Below are 18 crystals that contain titanium with their Fermi velocity and minimum optical phonon frequency. The values were calculated with LDA, using VASP.

| crystal | structure | mean Fermi velocity (×10⁵ m/s) | min. optical phonon at Γ (cm⁻¹) |
|---|---|---|---|
| TiTa | Cmmm | 3.9 | 37.0 |
| ZrTiCN | P4/mmm | 6.2 | 243.1 |
| TiTe2 | CdI2 type | 4.6 | 103.5 |
| TiTaAl2 | P4/mmm | 4.2 | 133.0 |
| ZrTiSi2 | Pmmm | 4.7 | 53.9 |
| TiNbRu2 | Heusler | 3.3 | 180.8 |
| HfTi2Fe | P4/mmm | 3.0 | 131.3 |
| TiNbAl2 | Heusler | 3.4 | 154.2 |
| NaTiAsCl | R3m | 2.6 | 132.7 |
| TiFeCoRe | P4mm | 1.8 | 155.8 |
| TiAlRu2 | P4/mmm | 4.0 | 159.8 |
| TiVSi2 | Pmm2 | 4.5 | 109.6 |
| TiRe | Cmmm | 4.8 | 217.4 |
| TiWSi2 | Pmm2 | 5.8 | 177.0 |
| TiCo2Ir | P4/mmm | 3.2 | 167.8 |
| TiCo2Bi | Heusler | 1.6 | −91.5 |
| TiNbGa2 | Pmmm | 4.7 | 90.2 |
| TiCo2Sn | Heusler | 1.9 | 174.6 |

Across these crystals, the Fermi velocity says little about the minimum optical phonon frequency. The Fermi velocity ranges from 1.6 ×10⁵ m/s for TiCo2Bi to 6.2 ×10⁵ m/s for ZrTiCN. Split the table by whether the crystals contain cobalt: the 4 that do average 2.1 ×10⁵ m/s in Fermi velocity, the others 4.3 ×10⁵ m/s.

Read any negative phonon frequency in the table as imaginary. An imaginary frequency means the structure is not stable in this form.